You'll find 7 crystals of space group Cmmm listed below together with their product of resistivity and mean free path, maximum atomic spin moment and Drude plasma energy, each calculated with PBE using VASP.

| crystal | resistivity × mean free path (×10⁻¹⁶ Ω m²) | max. spin moment of an atom (μB) | Drude plasma energy (eV) |
|---|---|---|---|
| Mn2AlB2 | 19.5 | 0.4 | 2.55 |
| NiCu2Pt | 7.2 | 0.2 | 5.56 |
| CoCu2Pt | 7.6 | 1.8 | 5.59 |
| CoNiCu2 | 6.5 | 1.7 | 5.85 |
| Fe2NiPt | 8.2 | 2.8 | 5.89 |
| CoNi2Pd | 6.1 | 1.9 | 5.90 |
| CoNiPt2 | 6.0 | 1.9 | 6.36 |

The maximum atomic spin moment is largest for Fe2NiPt, at 2.8 μB, and smallest for NiCu2Pt, at 0.2 μB. If you compare two crystals, the one with the larger maximum atomic spin moment usually has the higher Drude plasma energy as well. The trend breaks down for Fe2NiPt and CoNiPt2. Although Fe2NiPt has the larger maximum atomic spin moment of the two (2.8 μB and 1.9 μB), its Drude plasma energy is lower than that of CoNiPt2 (5.89 eV and 6.36 eV).